This memo covers 8 crystals of space group R3m that contain selenium. Their minimum optical phonon frequency, band gap, formation energy and maximum zone-centre phonon frequency without LO shift were calculated with the unnamed code using r2SCAN+D3(BJ), and the results are tabulated below.

```json
[
  {"crystal": "In2TeSe", "min. optical phonon at Γ (cm⁻¹)": 37, "band gap (eV)": 0.588, "formation energy (eV/atom)": -0.540, "max. phonon at Γ, no LO shift (cm⁻¹)": 214},
  {"crystal": "ZnSnSe2", "min. optical phonon at Γ (cm⁻¹)": 38, "band gap (eV)": 0.818, "formation energy (eV/atom)": -0.496, "max. phonon at Γ, no LO shift (cm⁻¹)": 249},
  {"crystal": "AlAgSeS", "min. optical phonon at Γ (cm⁻¹)": 42, "band gap (eV)": 0.224, "formation energy (eV/atom)": -0.672, "max. phonon at Γ, no LO shift (cm⁻¹)": 556},
  {"crystal": "InSbSe3", "min. optical phonon at Γ (cm⁻¹)": 44, "band gap (eV)": 0.671, "formation energy (eV/atom)": -0.479, "max. phonon at Γ, no LO shift (cm⁻¹)": 211},
  {"crystal": "GaInSe2", "min. optical phonon at Γ (cm⁻¹)": 49, "band gap (eV)": 0.908, "formation energy (eV/atom)": -0.645, "max. phonon at Γ, no LO shift (cm⁻¹)": 270},
  {"crystal": "GaSe", "min. optical phonon at Γ (cm⁻¹)": 60, "band gap (eV)": 1.464, "formation energy (eV/atom)": -0.683, "max. phonon at Γ, no LO shift (cm⁻¹)": 310},
  {"crystal": "WSe2", "min. optical phonon at Γ (cm⁻¹)": 177, "band gap (eV)": 1.155, "formation energy (eV/atom)": -0.616, "max. phonon at Γ, no LO shift (cm⁻¹)": 309},
  {"crystal": "MoSeS", "min. optical phonon at Γ (cm⁻¹)": 210, "band gap (eV)": 0.922, "formation energy (eV/atom)": -0.902, "max. phonon at Γ, no LO shift (cm⁻¹)": 444}
]
```

Crystals whose band gap is larger mostly show a higher minimum optical phonon frequency as well. Compare GaSe with MoSeS: band gap 1.464 eV against 0.922 eV, minimum optical phonon frequency 60 cm⁻¹ against 210 cm⁻¹. Here the larger band gap comes with a lower minimum optical phonon frequency, contrary to the tendency. A similar band gap does not guarantee a similar minimum optical phonon frequency. GaInSe2 (0.908 eV) and MoSeS (0.922 eV) have minimum optical phonon frequencies of 49 cm⁻¹ and 210 cm⁻¹ respectively.